Calculations with r2SCAN in VASP 6.6.1 gave the maximum shift of a host atom, outward shift of the neighbours and gap between filled and empty levels of 10 point defects in crystals that contain silicon, which are listed in the table.

| crystal | crystal structure | defect | max. shift of a host atom (Å) | mean outward shift of neighbours (Å) | gap between filled and empty levels (eV) |
|---|---|---|---|---|---|
| BaSi2 | P4_332 | Si vacancy, cell of 23 atoms | 0.514 | 0.107 | 0.000 |
| SiGe3Sn2N8 | Pm | Si-on-Ge antisite (site 1 of 3), cell of 28 atoms | 0.133 | -0.091 | 1.903 |
| Si9Ge | Cm | Si vacancy (site 2 of 9), cell of 29 atoms | 0.145 | -0.115 | 0.000 |
| Si5GeSn2 | P-42m | Sn-on-Ge antisite, cell of 32 atoms | 0.142 | 0.141 | 0.585 |
| SiGe7 | P-4m2 | Ge vacancy (site 1 of 4), cell of 31 atoms | 0.315 | -0.219 | 0.000 |
| Si5Sn3 | Cmm2 | Si vacancy (site 3 of 3), cell of 31 atoms | 0.461 | -0.176 | 0.000 |
| YTaSi2O8 | I-4 | O vacancy (site 2 of 2), cell of 23 atoms | 0.221 | -0.214 | 1.877 |
| Ge2SiN4 | I-42d | Si-on-Ge antisite, cell of 28 atoms | 0.095 | -0.092 | 3.135 |
| Si3GeO8 | Cmmm | Ge-on-Si antisite (site 1 of 2), cell of 24 atoms | 0.080 | 0.065 | 4.697 |
| Si5Ge4Sn3 | P3m1 | Ge-on-Sn antisite (site 3 of 3), cell of 36 atoms | 0.142 | -0.141 | 0.000 |

Where the gap between filled and empty levels was larger, the maximum shift of a host atom was usually smaller. An exception appeared between the O vacancy in YTaSi2O8 and the Ge-on-Sn antisite in Si5Ge4Sn3. The gap between filled and empty levels was 1.877 eV for the O vacancy in YTaSi2O8 and 0.000 eV for the Ge-on-Sn antisite in Si5Ge4Sn3, but the maximum shift of a host atom was 0.221 Å and 0.142 Å, so the maximum shift of a host atom of the O vacancy in YTaSi2O8 was larger.